**Crystals of space group R-3m: calculated minimum direct gap, effective electron mass and effective hole mass**

For 10 crystals of space group R-3m, the minimum direct gap, effective electron mass and effective hole mass were calculated with GLLB-SC using GPAW 26.7.0 and are given below. Before these calculations, all structures had been relaxed with PBE.

| crystal | minimum direct gap (eV) | electron mass (mₑ) | hole mass (mₑ) |
|---|---|---|---|
| Al4C3 | 3.34 | 0.381 | 0.787 |
| Ti3PtS8 | 0.68 | 0.414 | 0.393 |
| Hf3PtS8 | 1.36 | 0.429 | 0.707 |
| Zr3PtS8 | 1.35 | 0.443 | 0.712 |
| ZrSn3S8 | 1.79 | 0.479 | 1.057 |
| Ca2PI | 3.69 | 0.487 | 0.806 |
| SnPbCl4 | 5.26 | 0.563 | 1.923 |
| CaCN2 | 7.37 | 0.615 | 1.137 |
| KYS2 | 5.22 | 0.629 | 0.699 |
| YTlS2 | 3.93 | 0.943 | 0.390 |

As a tendency, the effective electron mass is larger for the crystals with a larger minimum direct gap. Al4C3 does not follow this tendency: its minimum direct gap is larger than that of Zr3PtS8 (3.34 eV compared with 1.35 eV), yet its effective electron mass is smaller (0.381 mₑ compared with 0.443 mₑ).